Calculated volume per atom and maximum atomic spin moment of crystals that contain copper

The following table covers 12 crystals that contain copper. The volume per atom and maximum atomic spin moment given there were calculated in VASP with PBEsol.

```
crystal              volume per atom (Å³)  max. spin moment of an atom (μB)
KVCu3S4 (P-43m)                     20.62                              0.91
NiCu2SnS4 (I-4)                     18.40                              0.32
Ti2Cr2CuAgS8 (Imm2)                 17.56                              2.70
Cr2AlCuS6 (R3)                      16.47                              2.40
KMnCuN2 (P-4m2)                     15.07                              2.74
Li4In2CoCu (R3m)                    14.65                              0.24
Co3Cu3Sb2 (Amm2)                    13.03                              0.96
CoCuPt (Imm2)                       12.43                              1.77
Co3NiCu3Hg (P-6m2)                  11.98                              1.53
Mg2Cu3O5 (I-4m2)                    11.41                              0.29
Fe2CoCu (P4/mmm)                    11.01                              2.48
Co4NiCu5 (P4/mmm)                   10.88                              1.48
```

In the table, KVCu3S4 has the largest volume per atom and Co4NiCu5 the smallest volume per atom, with values of 20.62 Å³ and 10.88 Å³ respectively. Across these crystals, the maximum atomic spin moment and the volume per atom vary without any clear relation to each other. Taking separately the 4 crystals that contain sulfur, I find a mean volume per atom of 18.26 Å³, compared with 12.56 Å³ for the other crystals.